### Volume per atom and effective hole mass computed for crystals that contain aluminium

The table lists volume per atom and effective hole mass for 16 crystals that contain aluminium, calculated with r2SCAN in VASP 6.6.1.

```
crystal             volume per atom (Å³)  hole mass (mₑ)
AlIn5As2P4 (P3m1)                 25.678           0.217
Al2GaIn3Sb6 (P31m)                32.177           0.106
Al2Ga2InAs5 (R3m)                 23.908           0.193
Al2In4As5P (P3m1)                 26.062           0.175
AlGaIn2Sb4 (Cm)                   32.065           0.068
AlGa2As3 (P6_3mc)                 22.812           0.189
Al2Ga3BN6 (P3m1)                  10.216           0.640
ZnAlSbTe (R3m)                    29.068           0.216
Al5Ga3Sb4As4 (Pm)                 26.057           0.177
Al5InAs6 (C222)                   23.687           0.249
AlGaS3 (R3c)                      17.658           0.634
Al5GaSbAs3P2 (Cm)                 23.020           0.315
LuAl2CNO (R-3m)                   11.829           0.441
Al2AsP (Cm)                       21.639           0.324
Al2SbP (P-4m2)                    24.676           0.259
AlGaB2N4 (Pm)                      8.425           0.793
```

Of all entries, Al2GaIn3Sb6 has the largest volume per atom, 32.177 Å³, and AlGaB2N4 the smallest, 8.425 Å³. In general, where the effective hole mass is larger, the volume per atom is smaller. The tendency does not hold for Al2SbP compared with AlGa2As3. Although the effective hole mass of Al2SbP is larger (0.259 mₑ against 0.189 mₑ), its volume per atom, 24.676 Å³, is larger than the 22.812 Å³ of AlGa2As3. The comparison of AlIn5As2P4 with Al2Ga2InAs5 gives a further deviation. Although the effective hole mass of AlIn5As2P4 is larger (0.217 mₑ against 0.193 mₑ), the volume per atom of AlIn5As2P4 is larger (25.678 Å³ against 23.908 Å³). The 3 crystals that contain nitrogen have a mean volume per atom of 10.157 Å³. The others have a mean of 25.270 Å³.